Values of exciton binding energy and refractive index at 589 nm with excitons were computed with HSE06+BSE in VASP for 13 crystals of space group Fm-3m that contain oxygen. They are listed below. Before the calculations, the structures were relaxed using r2SCAN. Values of the mean atomic mass follow from the composition and were not obtained from the calculations.

```
crystal    binding energy of the lowest direct exciton (eV)  refractive index at 589 nm, with excitons  mean atomic mass (u)
Ba2TaInO6                                               1.2                                      2.129                    67
Ba2TaFeO6                                               0.5                                      2.361                    61
Ba2ScTaO6                                               0.6                                      2.204                    60
Ba2TaAlO6                                               0.8                                      2.203                    58
Sr6ZrO8                                                 0.8                                      1.924                    50
Ba2NbAlO6                                               0.8                                      2.259                    49
Sr2TaAlO6                                               0.7                                      2.136                    48
Sr2NbInO6                                               1.0                                      2.189                    48
Sr6TiO8                                                 1.4                                      2.002                    47
Sr2NbGaO6                                               0.8                                      2.218                    43
Sr2ScNbO6                                               0.5                                      2.280                    41
Sr2NbAlO6                                               0.8                                      2.202                    39
SrMgTi2O6                                               0.4                                      2.489                    30
```

For most crystals in the table, a larger exciton binding energy corresponds to a lower refractive index at 589 nm with excitons. The trend is broken by Ba2TaAlO6 and Sr2TaAlO6. With 0.8 eV, Ba2TaAlO6 has a larger exciton binding energy than Sr2TaAlO6 with 0.7 eV, but the refractive index at 589 nm with excitons of Ba2TaAlO6 (2.203) is higher than that of Sr2TaAlO6 (2.136).

The same kind of exception occurs for Sr2NbInO6 and Sr6ZrO8. Although Sr2NbInO6 has the larger exciton binding energy of the two (1.0 eV against 0.8 eV), its refractive index at 589 nm with excitons is higher: 2.189 against 1.924. With 1.4 eV, Sr6TiO8 has the largest exciton binding energy in the table, while SrMgTi2O6 has the smallest, 0.4 eV. Calculations of this kind do not show whether all of these crystals can be made. Some of them exist only on paper.